A table of mean nearest-neighbour distance and density of states near the Fermi level for films with (100) faces that contain indium

We calculated the mean nearest-neighbour distance and density of states near the Fermi level for 9 films with (100) faces that contain indium and collected the results in the table below. The method was r2SCAN, and the program was the unnamed code.

```
crystal,crystal structure,film,mean nearest-neighbour distance (Å),DOS within 0.2 eV of the Fermi level (states/eV per atom)
In2Bi2S3O(100),–,"12 Å, O at the surface",2.435,0.14
In8Cu3Ag3Sn4(100),–,"10 Å, Sn at the surface",2.737,0.47
MgIn3(100),I4/mmm,4.6 Å,3.149,0.61
In4CuAg(100),I422,10.2 Å,2.735,0.42
InPd2Sb(100),–,"8 Å, In at the surface",2.686,0.42
Al4In8Cu3Ag3(100),–,"10 Å, Al at the surface",2.645,0.28
Al2InPd6Sb3(100),–,"8 Å, Al at the surface",2.636,0.38
AlIn6(100),–,"12 Å, In at the surface",3.101,0.45
In2Ag(100),I4/mcm,13.6 Å,2.895,0.42
```

Looking down the density of states near the Fermi level column, we found the largest value for MgIn3(100) (0.61 states/eV per atom) and the smallest for In2Bi2S3O(100) (0.14 states/eV per atom). The mean nearest-neighbour distance and the density of states near the Fermi level tended to move together. Crystals whose mean nearest-neighbour distance was larger mostly had a density of states near the Fermi level that was higher. The trend breaks for Al4In8Cu3Ag3(100) and Al2InPd6Sb3(100). Although the mean nearest-neighbour distance of Al4In8Cu3Ag3(100) is larger (2.645 Å, compared with 2.636 Å for Al2InPd6Sb3(100)), the density of states near the Fermi level of Al4In8Cu3Ag3(100) is lower (0.28 states/eV per atom, compared with 0.38 states/eV per atom).